**Maximum shift of a host atom and defect formation energy of point defects in crystals that contain tungsten**

Here are 13 point defects in crystals that contain tungsten with their maximum shift of a host atom and defect formation energy, all calculated with PET-OMAD-S in UPET.

```
crystal  crystal structure                                                                       defect  max. shift of a host atom (Å)  defect formation energy (eV)
ReW3                 Pm-3n                                           Re-on-W antisite, cell of 32 atoms                          0.007                         0.134
TaWMo                 I4mm                                                 Ta vacancy, cell of 26 atoms                          0.024                         4.366
WSi2                I4/mmm  W-on-Si antisite, −1.2% biaxial strain in the (001) plane, cell of 27 atoms                          0.032                         2.556
TaW2N3               P-6m2                                    N vacancy (next to 6 W), cell of 23 atoms                          0.045                         0.632
WP                    Pnma                                             H interstitial, cell of 33 atoms                          0.048                         0.820
Nb5W2               I4/mmm                                   Nb vacancy (site 2 of 3), cell of 34 atoms                          0.064                         3.455
W                      bcc                                             H interstitial, cell of 33 atoms                          0.067                         0.795
W2C                   Pbcn                                                  C vacancy, cell of 23 atoms                          0.070                         0.591
WB                    Cmcm                                                  W vacancy, cell of 27 atoms                          0.075                         1.470
W5Ge3             P6_3/mcm                                           W-on-Ge antisite, cell of 32 atoms                          0.148                         0.166
WMo2Si6               C222                    Si vacancy (next to 2 Mo, 5 Si and 3 W), cell of 35 atoms                          0.163                         1.037
TiWN2                 P3m1                                    W vacancy (site 1 of 2), cell of 31 atoms                          0.251                         1.022
W3Mo                  Cmmm                                             C interstitial, cell of 37 atoms                          0.378                         1.507
```

The maximum shift of a host atom tells you little about the defect formation energy here. The two show no clear link in this table. The defects are neutral, and their energies refer to atoms exchanged with the pure elements.